Calculations with r2SCAN in the unnamed code gave the maximum atomic spin moment, distance to the site's neighbours and maximum gap near the Fermi level of 14 point defects in crystals that contain magnesium. The table below shows the results.

```
crystal    crystal structure                             defect  max. spin moment of an atom (μB)  mean distance to neighbours (Å)  max. gap near the Fermi level (eV)
Mg2SiO4                P-3m1          B-doped, cell of 42 atoms                               0.3                             1.49                                5.11
K2MgZnF6               Fm-3m                             25% Tl                               0.2                             2.28                                3.46
MgI2                       –  Cu-doped, sheet, cell of 36 atoms                               0.4                             2.84                                3.41
MgO2                    Pa-3                            6.25% B                               0.1                             1.26                                2.47
MgCN2               P6_3/mmc         Sb-doped, cell of 72 atoms                               0.3                             2.48                                2.25
MgSe                     R3m          I-doped, cell of 24 atoms                               0.1                             3.06                                2.19
Mg2ZrO4                I-42d                            3.12% N                               0.6                             2.06                                2.09
MgTe                     R3m         In-doped, cell of 42 atoms                               0.3                             2.99                                1.79
Mg2ZnO3                P-3m1                            4.17% N                               0.5                             2.07                                1.69
Mg2ZnSe2S              I-4m2                             20% As                               0.3                             2.69                                1.21
La2MgCoO6                R-3         Ir-doped, cell of 40 atoms                               1.0                             1.94                                1.21
Mg2PN3                Cmc2_1         Sb-doped, cell of 48 atoms                               0.2                             2.42                                0.94
MgRh2O4               spinel         Au-doped, cell of 56 atoms                               0.1                             2.20                                0.88
Mg2InAgS4              I-42m                           12.5% Bi                               0.3                             2.81                                0.26
```

In this table, the maximum gap near the Fermi level and the distance to the site's neighbours show no clear relation. The mean distance to the site's neighbours is 1.84 Å for the 6 crystals that contain oxygen. It is 2.70 Å for the rest.